### Results for crystals of space group Pmm2 that contain lead: band gaps

For this sheet I ran MS2 calculations in VASP on 10 crystals of space group Pmm2 that contain lead. The table gives the resulting band gaps. I took the crystal structures from earlier relaxations with PBEsol. The mean atomic mass is not a result of my calculations. It follows directly from the formula.

| crystal | mean atomic mass (u) | band gap (eV) |
|---|---|---|
| LaNbPb2O6 | 74.2 | 1.85 |
| BaSn2PbO6 | 67.8 | 1.48 |
| NbPb2BiO6 | 81.2 | 1.49 |
| Si5Ge2Pb5 | 110.1 | 0.00 |
| TiSnPb2O6 | 67.7 | 2.37 |
| LaNbPb2S6 | 83.9 | 0.51 |
| GeSn2Pb | 129.3 | 0.00 |
| BaZr2PbO6 | 62.3 | 3.66 |
| LaNbPb2S3O3 | 79.0 | 1.72 |
| HfSnPb2O6 | 80.8 | 2.80 |

The band gap and the mean atomic mass tend to move in opposite directions: where the band gap is larger, the mean atomic mass is mostly lower. The tendency does not hold for HfSnPb2O6 and BaSn2PbO6: although the band gap of HfSnPb2O6 (2.80 eV) is larger than that of BaSn2PbO6 (1.48 eV), the mean atomic mass of HfSnPb2O6 (80.8 u) is higher than that of BaSn2PbO6 (67.8 u). Split into two groups, the table gives a mean band gap of 2.20 eV for the 7 crystals that contain oxygen and 0.17 eV for all others.